Densities of crystals that contain niobium

For 15 crystals that contain niobium, we calculated the densities with PBEsol as implemented in VASP. The calculations do not provide the mean atomic mass. It is obtained from the formula of each crystal.

| crystal | structure | mean atomic mass (u) | density (g/cm³) |
|---|---|---|---|
| LiNbO3 | R32 | 30 | 4.057 |
| ScNb2GaO8 | C222 | 36 | 4.676 |
| NbAl5 | P6_322 | 38 | 3.936 |
| NaLiTaNbO6 | C2 | 40 | 5.140 |
| Nb3V3CN5 | Cm | 43 | 7.467 |
| Sr2NbInO6 | Fm-3m | 48 | 5.862 |
| Nb4CN3 | P-3m1 | 53 | 8.182 |
| Ta2NbV3C6 | P-6 | 57 | 8.513 |
| TaNbS5 | Amm2 | 62 | 4.323 |
| Ta2Nb2VC5 | R3m | 66 | 10.354 |
| SrHfNbPbO6 | F-43m | 66 | 8.186 |
| MgNb3 | Cu3Au type | 76 | 7.068 |
| Ta2NbCo9 | P-3m1 | 82 | 11.826 |
| NbAg3Se4 | Ima2 | 92 | 6.009 |
| NbW2Mo | Cmm2 | 139 | 14.448 |

Crystals with a higher density tend to have a higher mean atomic mass as well. Ta2NbV3C6 and NbAg3Se4 run against this tendency. Ta2NbV3C6 has the higher density of the two (8.513 g/cm³ against 6.009 g/cm³), yet its mean atomic mass is lower (57 u against 92 u).

The lower density of NbAg3Se4 relative to Ta2NbV3C6 arises despite its heavier atoms. It follows from the larger space each atom occupies. The volume per atom is 25.30 Å³ for NbAg3Se4, compared with 11.05 Å³ for Ta2NbV3C6. As density equals mean atomic mass over volume per atom, this explains the result. The density is highest for NbW2Mo and lowest for NbAl5.